This entry lists 10 crystals that contain oxygen together with their density, mean nearest-neighbour distance and band gap, which I obtained from WC calculations in SIESTA 5.4.2.

```
crystal           structure  density (g/cm³)  mean nearest-neighbour distance (Å)  band gap (eV)
BaSrO4                 Cmmm            5.343                               1.8658           2.49
VRu2WO8                Cmmm            7.532                               1.9288           0.00
GeSnO4                 Cmmm            6.361                               1.9485           0.32
NiAgO2                 R-3m            7.357                               1.9768           0.00
AlGaAg2O4              P2/m            6.718                               1.9819           1.03
GaBi3O6                  R3            8.934                               2.1364           1.99
ScAgO3     cubic perovskite            5.315                               2.1514           0.00
KLaSn2O6             P4/mmm            6.176                               2.2047           0.92
SrHfO3                  R3m            7.566                               2.2051           3.65
LaFeAsO              P4/nmm            7.031                               2.3431           0.00
```

The density and the mean nearest-neighbour distance appear unrelated here. In this set the mean nearest-neighbour distance is smallest for BaSrO4 (1.8658 Å) and largest for LaFeAsO (2.3431 Å).